### Table of density of states near the Fermi level, Fermi velocity and volume per atom for crystals of two elements

Here 10 crystals of two elements are compared by their density of states near the Fermi level, Fermi velocity and volume per atom, each value calculated with LDA as implemented in SIESTA.

| crystal | structure | DOS within 0.2 eV of the Fermi level (states/eV per atom) | mean Fermi velocity (×10⁵ m/s) | volume per atom (Å³) |
|---|---|---|---|---|
| FeNi | Pmmn | 1.081 | 2.42 | 10.39 |
| RhRu3 | P-6m2 | 0.823 | 5.63 | 13.19 |
| RhRu2 | CdI2 type | 0.986 | 5.51 | 13.24 |
| CuPt | Amm2 | 0.773 | 4.73 | 13.70 |
| WMo | R-3m | 0.752 | 7.17 | 15.68 |
| Se2C | CdI2 type | 0.569 | 6.18 | 16.23 |
| NbSe2 | CdI2 type | 0.553 | 5.07 | 20.64 |
| LiBi | R-3m | 0.387 | 9.60 | 23.10 |
| NbTe2 | CdI2 type | 0.670 | 4.43 | 25.41 |
| AuSb2 | fluorite | 0.323 | 11.34 | 25.65 |

Density of states near the Fermi level and volume per atom tend to move in opposite directions here, a higher density of states near the Fermi level mostly coming with a smaller volume per atom. NbTe2 runs against this trend. Its density of states near the Fermi level is higher than that of NbSe2 (0.670 states/eV per atom against 0.553 states/eV per atom), yet its volume per atom is larger (25.41 Å³ against 20.64 Å³). Reading down the column, AuSb2 has the largest volume per atom, 25.65 Å³, and FeNi the smallest, 10.39 Å³.